# Data set on crystals of three elements: elastic constant C12 and elastic constant C11

In the table, 21 crystals of three elements are listed together with their elastic constant C12 and elastic constant C11, obtained from MACE-MPA-0 calculations performed in MACE.

```
crystal,structure,C12 (GPa),C11 (GPa)
Si2GeC3,P3m1,104.52,415.8
V4ZnC3,P6_3/mmc,145.43,389.1
NbVN2,P321,251.06,381.0
TiAl2Ru3,P-3m1,119.11,349.7
Zr2FePt3,R-3m,140.97,344.2
ZrMoSi,P-62m,151.62,330.8
AlCo4W,F-43m,172.92,300.5
Ta2NbRu3,P4/mmm,129.41,295.0
Ti2ZnPt,P4mm,140.29,170.8
MnFeGe4,I422,43.40,170.0
Al8AsP7,R3,55.83,137.2
Sc5CoSb3,P6_3/mcm,60.49,134.6
CoPtSn4,P4/mmm,73.26,123.1
Mn2PdPt,F-43m,157.56,115.6
CuPdSn2,P3m1,79.84,101.7
LiAg3O2,R-3m,60.26,70.5
CsLi2Sb,Heusler,10.47,57.8
InAu2Sn,F-43m,77.28,55.9
Cs3PtO2,P4_2/mnm,31.28,51.3
KNaH2,P4/mmm,15.55,37.7
CsAu3Se2,P-3m1,8.30,15.4
```

When the crystals are compared in pairs, the one with the higher elastic constant C11 usually also has the higher elastic constant C12. A counterexample is Si2GeC3, whose elastic constant C11 (415.8 GPa) is higher than that of Mn2PdPt (115.6 GPa) but whose elastic constant C12 (104.52 GPa) is lower than the value for Mn2PdPt (157.56 GPa). Averaged over the 3 crystals that contain caesium, the elastic constant C12 is 16.68 GPa. For the remaining crystals the mean is 109.93 GPa.